For 15 crystals of three elements, the elastic constant C13, elastic constant C11, maximum zone-centre phonon frequency without LO shift and Poisson's ratio were calculated with PET-MAD-S 1.6 using UPET 0.3.1. The values are given below.

| crystal | structure | C13 (GPa) | C11 (GPa) | max. phonon at Γ, no LO shift (cm⁻¹) | Poisson's ratio |
|---|---|---|---|---|---|
| Li2MgGa | P6_3/mmc | 3.17 | 73.71 | 374.0 | 0.31 |
| ZrHf4N5 | I4/mmm | 82.69 | 389.21 | 509.8 | 0.26 |
| TaSiC2 | R-3m | 122.44 | 453.11 | 817.0 | 0.28 |
| Zr3Nb2C5 | I4/mmm | 85.92 | 446.86 | 617.0 | 0.21 |
| Ga3In2Sb5 | R3m | 23.82 | 81.79 | 215.4 | 0.27 |
| Zr3Si3N8 | R-3m | 139.24 | 421.28 | 854.7 | 0.29 |
| NbCu2Pt | P4/mmm | 151.82 | 223.70 | 212.2 | 0.41 |
| TiTa3C3 | R3m | 135.70 | 448.18 | 692.1 | 0.26 |
| NbIrRu2 | P4/mmm | 206.53 | 365.20 | 197.4 | 0.28 |
| SrCa2F6 | I4/mmm | 47.37 | 131.09 | 404.7 | 0.29 |
| In2TeSe | R-3m | 34.71 | 68.98 | 127.9 | 0.32 |
| Ga5In3P8 | P3m1 | 33.17 | 130.28 | 381.0 | 0.26 |
| YIn5N6 | P31m | 94.45 | 202.79 | 567.4 | 0.34 |
| CsAgF2 | P4/mmm | 22.56 | 47.06 | 290.1 | 0.41 |
| V3W2C5 | I-4m2 | 192.79 | 292.29 | 638.8 | 0.38 |

In terms of elastic constant C13, NbIrRu2 comes out on top with 206.53 GPa, and Li2MgGa at the bottom with 3.17 GPa. Elastic constant C11 and elastic constant C13 follow each other loosely: the crystals with a higher elastic constant C11 are mostly those with a higher elastic constant C13. A counterexample is given by TaSiC2 and NbIrRu2. Although TaSiC2 has the higher elastic constant C11 (453.11 GPa against 365.20 GPa), a lower elastic constant C13 is obtained for it (122.44 GPa against 206.53 GPa). Likewise, for Zr3Nb2C5 and NbCu2Pt the elastic constant C11 is higher for Zr3Nb2C5 (446.86 GPa against 223.70 GPa), while the elastic constant C13 of Zr3Nb2C5 is lower (85.92 GPa against 151.82 GPa).